**Volume per atom, effective electron mass and band gap in a set of crystals that contain iodine**

This table gathers calculated volume per atom, effective electron mass and band gap for 13 crystals that contain iodine. The calculations were done in VASP with LAK.

```
crystal,volume per atom (Å³),electron mass (mₑ),band gap (eV)
Cs2AgSbI6 (Fm-3m),45.524,0.207,0.743
SrCaAsI (Pmm2),45.347,0.318,1.078
Li4IBr3 (Pm-3m),23.079,0.372,5.758
K4ICl3 (Pm-3m),34.321,0.416,5.054
K2IBr (P4/mmm),39.955,0.362,4.624
Li2IBr (P4/mmm),24.985,0.388,5.395
TlPbI3 (Cmcm),44.727,0.403,2.633
CsI (rock salt),58.349,0.351,4.216
KI (CsCl type),39.707,0.309,4.064
Li2HIO (Pnma),19.081,0.412,4.880
Cs2NaI3 (P-3m1),49.438,0.346,4.029
Li4IN (R-3m),16.029,0.417,2.371
Li4I3Br (Pm-3m),26.806,0.483,5.077
```

On the whole, the effective electron mass goes down as the volume per atom goes up: where the volume per atom is larger, the effective electron mass tends to be smaller. K4ICl3 and Li4IBr3 go against this. Although K4ICl3 has the larger volume per atom of the two, 34.321 Å³ against 23.079 Å³, its effective electron mass is larger, 0.416 mₑ against 0.372 mₑ.